## Calculated lattice parameter a and density of states near the Fermi level for crystals of space group P3m1 that contain sulfur

The table below lists the lattice parameter a and density of states near the Fermi level of 10 crystals of space group P3m1 that contain sulfur, all calculated with PBE+D3(BJ) in VASP.

| crystal | a (Å) | DOS within 0.2 eV of the Fermi level (states/eV per atom) |
|---|---|---|
| SbPS4 | 3.464 | 0.5 |
| HfReSeS3 | 3.397 | 0.5 |
| PtMoTe2S2 | 3.392 | 0.5 |
| NbWSeS3 | 3.259 | 0.5 |
| Ti2TeSeS2 | 3.414 | 0.4 |
| PtTeS | 3.838 | 0.3 |
| MoSnSe2S2 | 3.432 | 0.2 |
| GaAuSeS | 4.078 | 0.2 |
| ZrHf2TeS5 | 3.640 | 0.2 |
| InAuSeS | 4.264 | 0.2 |

Among these crystals, InAuSeS has the largest lattice parameter a, 4.264 Å, and NbWSeS3 the smallest lattice parameter a, 3.259 Å. Moving to entries with a larger lattice parameter a, one usually finds that the density of states near the Fermi level is lower. An exception is PtTeS: its lattice parameter a (3.838 Å) is larger than that of MoSnSe2S2 (3.432 Å), yet its density of states near the Fermi level, 0.3 states/eV per atom, is higher than that of MoSnSe2S2 (0.2 states/eV per atom).